Table of Fermi velocity, density of states near the Fermi level and volume per atom for crystals that contain silicon

This table gives calculated values of the Fermi velocity, density of states near the Fermi level and volume per atom for 9 crystals that contain silicon. The calculations were carried out with PBEsol in ABINIT.

| crystal | structure | mean Fermi velocity (×10⁵ m/s) | DOS within 0.2 eV of the Fermi level (states/eV per atom) | volume per atom (Å³) |
|---|---|---|---|---|
| WSi | CsCl type | 4.76 | 1.1 | 13.93 |
| MoSi2 | fluorite | 4.27 | 0.8 | 16.28 |
| MoSi | Cmmm | 6.67 | 0.7 | 14.10 |
| HfSi2 | fluorite | 4.62 | 0.7 | 19.75 |
| SrAlSi | P-6m2 | 5.80 | 0.4 | 24.09 |
| HfSi | Cmmm | 5.28 | 0.4 | 17.00 |
| SiGePbC | R3m | 9.16 | 0.4 | 17.82 |
| W2SiGe | P-6m2 | 4.55 | 0.3 | 15.14 |
| Si3C | P3m1 | 5.58 | 0.2 | 14.48 |

For the crystals listed, the density of states near the Fermi level and the volume per atom appear to vary independently of each other. Of all the entries, WSi shows the smallest volume per atom and SrAlSi the largest, with values of 13.93 Å³ and 24.09 Å³ respectively.